We calculate the formation energy and minimum direct gap of 15 crystals that contain phosphorus with r2SCAN, running the unnamed code, and collect the results in this table. Unlike the other columns, the mean atomic mass follows from the formula rather than from the calculations.

```
crystal            formation energy (eV/atom)  minimum direct gap (eV)  mean atomic mass (u)
Li3PO4 (Pmn2_1)                       -2.5893                      6.9                 14.47
Al6PN5 (P31m)                         -1.3496                      3.9                 21.91
Ca2PN3 (Cmce)                         -1.3305                      3.1                 25.53
AlB4As2P3 (R3m)                       -0.2260                      1.7                 31.30
GaBPN (P3m1)                          -0.5028                      0.7                 31.38
Zn2GaPN4 (I-4)                        -0.5941                      3.4                 35.94
InBP2 (P-4m2)                         -0.0227                      0.7                 46.89
AlGa5As2P4 (Cm)                       -0.5284                      1.8                 54.11
Al2In3P5 (Imm2)                       -0.5173                      1.9                 55.33
Ti2InNi2P (R3m)                       -0.6184                      0.3                 59.82
Al2In2SbP3 (Amm2)                     -0.4108                      1.0                 62.29
Al3InSb2P2 (R3m)                      -0.3807                      0.9                 62.65
Ga7As6P (R3)                          -0.4668                      1.2                 69.18
In5AsP3N (Imm2)                       -0.2292                      0.2                 75.60
Ga4Sb3P (P-43m)                       -0.2546                      0.5                 84.39
```

At 6.9 eV, the minimum direct gap of Li3PO4 is the largest in the table. In5AsP3N sits at the other end with 0.2 eV. The mean atomic mass and the minimum direct gap tend to move in opposite directions: a higher mean atomic mass usually comes with a smaller minimum direct gap. Compare Al2In3P5 with GaBPN: Al2In3P5 has a higher mean atomic mass (55.33 u against 31.38 u), and still its minimum direct gap is larger (1.9 eV against 0.7 eV).